**Surface energy, minimum direct gap, electron affinity and mean nearest-neighbour distance across films that contain aluminium**

What we had here were 12 films that contain aluminium, and for each of them we calculated the surface energy, minimum direct gap, electron affinity and mean nearest-neighbour distance with PBE, using the unnamed plane-wave code.

| crystal | crystal structure | film | surface energy (J/m²) | minimum direct gap (eV) | electron affinity (eV) | mean nearest-neighbour distance (Å) |
|---|---|---|---|---|---|---|
| Al3As2P(11-20) | P3m1 | 8.0 Å | 0.740 | 1.430 | 4.25 | 2.4029 |
| AlGa4InN6(010) | Cm | 4.9 Å | 1.625 | 1.180 | 4.51 | 1.8935 |
| Al2TeC(11-20) | R3m | 10.8 Å | 0.317 | 0.647 | 3.97 | 2.1109 |
| AlP(10-10) | wurtzite | 16.8 Å | 0.789 | 1.940 | 3.85 | 2.3535 |
| AlCuSe2(110) | I-42d | 10.0 Å | 0.350 | 1.440 | 4.11 | 2.3838 |
| NbAlO4(100) | C2/m | 5.8 Å | 0.546 | 3.835 | 3.89 | 1.8536 |
| Al2BN3(100) | Cmc2_1 | 8.9 Å | 2.575 | 2.726 | 2.17 | 1.6905 |
| KAlF4(100) | I-4m2 | 7.3 Å | 0.158 | 6.396 | 2.68 | 1.8655 |
| AlGaTeO6(100) | P-42_1m | 6.9 Å | 1.100 | 1.218 | 6.56 | 1.8870 |
| AlTlAsP(010) | Pm | 10.4 Å | 0.416 | 0.908 | 4.30 | 2.4605 |
| Al2GaAsP2(010) | Imm2 | 17.8 Å | 0.920 | 1.637 | 4.29 | 2.3862 |
| AlGaIn2N4(11-20) | P3m1 | 6.7 Å | 1.240 | 0.990 | 4.46 | 1.9377 |

Of all the crystals, KAlF4(100) had the largest minimum direct gap, 6.396 eV, and Al2TeC(11-20) had the smallest minimum direct gap, 0.647 eV. As a tendency rather than a strict rule, the crystals with the larger minimum direct gaps had the smaller electron affinities. An exception we marked was AlGaTeO6(100). Its minimum direct gap of 1.218 eV was larger than the 0.647 eV of Al2TeC(11-20), but its electron affinity of 6.56 eV came out larger than the 3.97 eV of Al2TeC(11-20).